We calculated the ionisation energy, electron affinity, energy above the bulk and mean nearest-neighbour distance for 9 sheets that contain titanium with r2SCAN+D3(BJ) in the unnamed plane-wave code. The results are given in the table.

```
crystal               form  ionisation energy (eV)  electron affinity (eV)  energy above the bulk (J/m²)  mean nearest-neighbour distance (Å)
Zr2TiSnN4Cl4  single layer                     6.8                    5.06                          0.24                                 2.20
TiSn3SeS7     single layer                     6.8                    5.96                          0.30                                 2.50
ZrHf2TiS8         2 layers                     6.6                    5.63                          0.37                                 2.50
Hf2TiSe4S2    single layer                     5.9                    5.40                          0.36                                 2.56
HfTiSe2S2     single layer                     5.8                    5.59                          0.37                                 2.51
TiS3              2 layers                     5.6                    5.07                          0.42                                 2.24
HfTiSe4       single layer                     5.6                    5.39                          0.38                                 2.59
HfTi2Se6          2 layers                     5.5                    5.42                          0.41                                 2.57
TiGeTe6           2 layers                     4.9                    4.38                          0.37                                 2.78
```

As a rule, though not without exceptions, the crystals with the higher ionisation energy were those with the lower energy above the bulk. This did not hold for TiS3 and TiGeTe6. Although the ionisation energy was higher for TiS3 (5.6 eV) than for TiGeTe6 (4.9 eV), the energy above the bulk of TiS3 (0.42 J/m²) was higher than that of TiGeTe6 (0.37 J/m²). Of all entries, TiS3 had the highest energy above the bulk (0.42 J/m²) and Zr2TiSnN4Cl4 the lowest energy above the bulk (0.24 J/m²).